The table below lists the mean nearest-neighbour distance and Young's modulus of 12 crystals of space group P6_3/mmc, which I calculated with r2SCAN in VASP.

| crystal | mean nearest-neighbour distance (Å) | Young's modulus (GPa) |
|---|---|---|
| C | 1.5383 | 1177 |
| WN2 | 1.6302 | 599 |
| AlN | 1.9005 | 342 |
| YScO3 | 2.1089 | 196 |
| Ti3AlC2 | 2.2320 | 326 |
| Hf3AlC2 | 2.3774 | 314 |
| SrO | 2.4708 | 70 |
| Cu | 2.5255 | 146 |
| BaAuBi | 3.1293 | 61 |
| BaAgBi | 3.1518 | 61 |
| CsHgSb | 3.2468 | 32 |
| La | 3.7242 | 35 |

The Young's modulus ranges from 32 GPa for CsHgSb to 1177 GPa for C. As a rule, though with some exceptions, I find a lower Young's modulus for crystals whose mean nearest-neighbour distance is larger. The tendency does not hold for Ti3AlC2 and YScO3. The mean nearest-neighbour distance of Ti3AlC2 is larger (2.2320 Å, against 2.1089 Å for YScO3). Its Young's modulus is higher (326 GPa, against 196 GPa). Separating the 3 crystals that contain carbon from the rest gives mean Young's moduli of 606 GPa and 171 GPa, respectively.